**Computed values of band gaps for crystals that contain zinc**

Listed in the table are the band gaps of 9 crystals that contain zinc, computed with LDA using the FLEUR code. The structures themselves come from an earlier relaxation with PBEsol, not from the method used for the properties. The column with the mean atomic mass follows from the formula alone, not from the calculations.

```
crystal    structure  mean atomic mass (u)  band gap (eV)
ZnSe       rock salt                  72.2          0.000
Zn3Te2Se        Imm2                  88.4          0.895
Zn2CdTe3       I-4m2                 104.3          0.800
LiZnPtSn       F-43m                  96.5          0.000
Zn2SeS           R3m                  60.4          1.313
Li2Zn2AsP      P-4m2                  41.8          0.844
ZnAu       CsCl type                 131.2          0.000
ZnGeN2           R3m                  41.5          0.000
ZnCdSeS         P3m1                  72.2          0.976
```

If we separate out the 4 crystals that contain selenium, their band gap averages 0.796 eV, against 0.329 eV for the others. We looked for a connection between band gap and mean atomic mass in these data but found none that is clear.